**Summary of maximum gap near the Fermi level and change in volume per atom for point defects in crystals that contain oxygen**

Using the unnamed code with r2SCAN, we calculated the maximum gap near the Fermi level and change in volume per atom of 9 point defects in crystals that contain oxygen. The table summarizes the values.

| crystal | crystal structure | defect | max. gap near the Fermi level (eV) | change in volume (%) |
|---|---|---|---|---|
| Mg2ZnCd3O6 | Cm | Ag-doped, cell of 24 atoms | 0.39 | −1.20 |
| RbScO2 | P6_3/mmc | 12.5% Ca, −4.5% biaxial strain in the (0001) plane | 3.89 | 0.69 |
| Sr2SnO4 | Cmce | In-doped, cell of 28 atoms | 3.53 | 1.09 |
| ScVO4 | I4_1/amd | Ta-doped, cell of 36 atoms | 3.14 | 1.89 |
| KNaLi6Pb2O8 | P1 | Mg-doped, cell of 36 atoms | 2.01 | 2.33 |
| Sr3V2O8 | R-3m | 25% Sn | 3.43 | 2.83 |
| NaNO3 | R-3c | Si-doped, cell of 30 atoms | 3.48 | 3.19 |
| LaGaO3 | R-3c | 4.17% P | 1.96 | 3.86 |
| Mg3ZnO4 | Pm-3m | 16.7% Bi | 2.14 | 14.86 |

The change in volume per atom ranges from −1.20 % for Ag-doped Mg2ZnCd3O6 to 14.86 % for Mg3ZnO4 with 16.7% Bi. Knowing the maximum gap near the Fermi level of a crystal in this table says little about its change in volume per atom.